Calculations with PBE in SIESTA give the band gaps shown here. The set holds 10 crystals of space group P2_1. The structures were relaxed beforehand with PBEsol, a different method. Unlike the other values, the mean atomic mass is not computed. It is read off the formula. Keep in mind that PBE band gaps usually come out smaller than measured band gaps.

| crystal | band gap (eV) | mean atomic mass (u) |
|---|---|---|
| NbAlO4 | 2.5 | 30.6 |
| ScNbO4 | 2.7 | 33.6 |
| CrWO6 | 1.2 | 41.5 |
| LaNbO4 | 3.3 | 49.3 |
| FeMoSi2 | 0.0 | 52.0 |
| Mn2SiGe | 0.0 | 52.6 |
| CoNiSiGe | 0.0 | 54.6 |
| Co2SiGe | 0.0 | 54.6 |
| Ru2SiGe | 0.1 | 75.7 |
| Pd2TeSe3 | 0.0 | 96.2 |

Split the table in two. The 3 crystals that contain niobium average 2.8 eV in band gap, the others 0.2 eV. Crystals with a larger band gap mostly have a lower mean atomic mass. The trend is not strict. One exception is Ru2SiGe compared with FeMoSi2. The band gap of Ru2SiGe is larger (0.1 eV against 0.0 eV). Its mean atomic mass, 75.7 u, is still higher than the 52.0 u of FeMoSi2.